The table below lists the maximum atomic spin moment and gap between filled and empty levels of 10 lead-doped crystals that contain oxygen. I calculated all values with PBE in VASP 6.6.1.

| crystal | crystal structure | defect | max. spin moment of an atom (μB) | gap between filled and empty levels (eV) |
|---|---|---|---|---|
| AlGaO3 | R3c | Pb-doped, cell of 40 atoms | 0.240 | 0.0 |
| AlFe2BiO6 | R3 | Pb-doped, cell of 40 atoms | 3.723 | 0.3 |
| Al2O3 | R-3c | Pb-doped, cell of 40 atoms | 0.277 | 0.1 |
| Na5AuSO2 | P4/mmm | Pb-doped, cell of 36 atoms | 0.180 | 0.4 |
| LaFe2BiO6 | R3 | Pb-doped, cell of 30 atoms | 3.722 | 0.4 |
| NaLuO2 | I4_1/amd | Pb-doped, cell of 32 atoms | 0.261 | 0.5 |
| Ba2TaAlO6 | P4/mmm | Pb-doped, cell of 40 atoms | 0.230 | 0.0 |
| LiNbO3 | R-3 | Pb-doped, cell of 40 atoms | 0.366 | 0.2 |
| Li2ZrO3 | C2/c | Pb-doped, cell of 36 atoms | 0.317 | 0.2 |
| ScFeBi2O6 | R3 | Pb-doped, cell of 30 atoms | 3.951 | 0.0 |

The gap between filled and empty levels and maximum atomic spin moment columns show no clear relation to each other. If I take only the 4 crystals that contain aluminium, the mean gap between filled and empty levels is 0.1 eV. Without them it is 0.3 eV.